Crystals of three elements: formation energy and mean nearest-neighbour distance

The table below lists the formation energy and mean nearest-neighbour distance of 8 crystals of three elements, calculated with PET-OMat-S in UPET.

| crystal | structure | formation energy (eV/atom) | mean nearest-neighbour distance (Å) |
|---|---|---|---|
| TbIrSi2 | Immm | -0.95 | 2.55 |
| WMoSb2 | P-3m1 | 0.53 | 2.75 |
| GaInSe2 | I4/mcm | -0.50 | 2.66 |
| Ta3Te5Se | Cm | -0.32 | 2.72 |
| V2AsP | Amm2 | -0.63 | 2.41 |
| CoIrSi2 | Pmn2_1 | -0.59 | 2.34 |
| K2AgBi | Cmcm | -0.33 | 3.24 |
| YNi2Si2 | I4/mmm | -0.86 | 2.45 |

The highest formation energy here is that of WMoSb2, 0.53 eV/atom, and the lowest is found for TbIrSi2, -0.95 eV/atom. There is a general tendency for the mean nearest-neighbour distance to rise with the formation energy: a higher formation energy mostly goes with a larger mean nearest-neighbour distance. The trend does not hold everywhere. Compare CoIrSi2 and TbIrSi2, with a formation energy of -0.59 eV/atom and -0.95 eV/atom respectively. Although CoIrSi2 has the higher formation energy, its mean nearest-neighbour distance of 2.34 Å is smaller than the 2.55 Å found for TbIrSi2. Averaged over the 3 crystals that contain silicon, the formation energy is -0.80 eV/atom. The remaining crystals average -0.25 eV/atom.